Change in volume per atom and distance to the site's neighbours of point defects in crystals that contain calcium

What follows is a table of 7 point defects in crystals that contain calcium. The change in volume per atom and distance to the site's neighbours given for each were calculated in MACE 0.3.16 with MACE-MPA-0.

| crystal | crystal structure | defect | change in volume (%) | mean distance to neighbours (Å) |
|---|---|---|---|---|
| Ca2P | R-3m | 25% O, −1% biaxial strain in the (0001) plane | -5.506 | 2.591 |
| CaCd2P2 | P-3m1 | 8.33% S | -0.005 | 2.911 |
| SrCaTi2O6 | I-42m | In-doped, cell of 40 atoms | 2.483 | 2.124 |
| CaCuH3 | cubic perovskite | Co-doped, cell of 40 atoms | -1.167 | 1.663 |
| Ca2Ge2Sn | P4/mbm | 25% Sb | 4.983 | 2.716 |
| Ca3SnO | Pm-3m | 12.5% Bi | 0.401 | 3.505 |
| CaHfNi10 | P6/mmm | 10% Cd | 6.153 | 2.591 |

Between the change in volume per atom and the distance to the site's neighbours no clear relation can be seen in this table. Of all the crystals in the table, Ca3SnO with 12.5% Bi has the largest distance to the site's neighbours, 3.505 Å, and Co-doped CaCuH3 the smallest, 1.663 Å.